## Computed Fermi velocity and density of states near the Fermi level of crystals of three elements

I computed Fermi velocity and density of states near the Fermi level for 6 crystals of three elements with PBEsol, using FLEUR. The results are in the table. All structures had been relaxed with PBE first. Unlike the other columns, the mean atomic mass needs no calculation. The formula gives it.

```
crystal  structure  mean atomic mass (u)  mean Fermi velocity (×10⁵ m/s)  DOS within 0.2 eV of the Fermi level (states/eV per atom)
AgHgO       P4/mmm                   108                            5.32                                                        0.4
GaInSb2       C2/m                   107                            9.54                                                        0.4
CdCo2Si     P4/mmm                    65                            3.18                                                        0.6
TiAlCu2     P4/mmm                    50                            3.32                                                        0.9
MnFePt2       Pmmm                   125                            3.34                                                        0.9
AlCo2Ni     I4/mmm                    51                            2.23                                                        1.2
```

- The Fermi velocity is highest for GaInSb2, with 9.54 ×10⁵ m/s, and lowest for AlCo2Ni, with 2.23 ×10⁵ m/s.
- The density of states near the Fermi level and the Fermi velocity tend to move in opposite directions here.
- Compare MnFePt2 and CdCo2Si. The density of states near the Fermi level of MnFePt2 is higher (0.9 states/eV per atom against 0.6 states/eV per atom), but its Fermi velocity, 3.34 ×10⁵ m/s, is higher than that of CdCo2Si, 3.18 ×10⁵ m/s.